For this exercise we take 6 films that contain titanium and tabulate their minimum direct gap and electron affinity, values that were calculated with PBE using VASP. The calculations were done on structures relaxed beforehand with a separate method, LDA.

| crystal | crystal structure | film | minimum direct gap (eV) | electron affinity (eV) |
|---|---|---|---|---|
| Sc2TiSiO7(010) | Cm | 4.3 Å | 3.4 | 2.00 |
| HfTiO4(100) | I-4m2 | 7.7 Å | 3.4 | 3.68 |
| TiO2(001) | – | 9 Å, O at the surface | 2.6 | 3.78 |
| Cs2TiIBrCl4(100) | I4mm | 3.7 Å | 1.7 | 4.50 |
| Ti3S2O4(001) | – | 9 Å, S at the surface | 0.6 | 5.46 |
| TiSiO4(010) | Cmmm | 12.5 Å | 1.1 | 6.50 |

The electron affinity and the minimum direct gap tend to move in opposite directions: where the electron affinity is larger, the minimum direct gap is usually smaller. A case that runs against it is TiSiO4(010), whose electron affinity of 6.50 eV exceeds the 5.46 eV of Ti3S2O4(001), while its minimum direct gap of 1.1 eV is larger than the value for Ti3S2O4(001), 0.6 eV.